Using GPAW and LDA, we calculated the change in volume per atom and distance to the site's neighbours of 15 point defects in crystals that contain zinc, and the table that follows lists them for each crystal.

| crystal | crystal structure | defect | change in volume (%) | mean distance to neighbours (Å) |
|---|---|---|---|---|
| ZnO | wurtzite | 25% Al | 5.0 | 1.8189 |
| ZnS | zinc blende | 25% Ag | 3.5 | 2.4034 |
| Zn5TeSe4 | R3m | Bi-doped, cell of 30 atoms | 3.3 | 2.8579 |
| ZnCd3S4 | P-43m | 25% In | 2.7 | 2.5016 |
| MgZnGe2O6 | R3 | In-doped, cell of 40 atoms | 2.1 | 2.0986 |
| ZnCdPF | P-6m2 | Ge-doped, cell of 32 atoms | 1.1 | 2.4531 |
| Zn3CdTe2S2 | Cmm2 | 16.7% Ga, −2% biaxial strain in the (010) plane | 0.6 | 2.5360 |
| MgZn3Cd2O6 | P3m1 | In-doped, cell of 36 atoms | 0.3 | 2.0547 |
| Zn2Cd3TeS4 | R3m | Mn-doped, cell of 30 atoms | 0.3 | 2.4981 |
| MgZnO2 | P3m1 | 16.7% N | 0.2 | 1.9688 |
| Zn4CdSe2S3 | R3m | As-doped, cell of 30 atoms | -0.2 | 2.3538 |
| Mg2Zn3CdTe6 | P3m1 | 16.7% Sb | -0.5 | 2.6044 |
| ZnGeAs2 | I-42d | 25% Cu | -1.5 | 2.3166 |
| ZnCdTe2 | P-4m2 | 25% Ag | -1.9 | 2.6715 |
| ZnIn2S4 | spinel | 25% Mg | -2.4 | 2.5246 |

A plot of the distance to the site's neighbours against the change in volume per atom would show the points scattered without a clear trend. The 4 crystals that contain oxygen have a mean distance to the site's neighbours of 1.9852 Å, while the others average 2.5201 Å. As for the distance to the site's neighbours, the two ends of the range are marked by Bi-doped Zn5TeSe4 with 2.8579 Å and by ZnO with 25% Al with 1.8189 Å.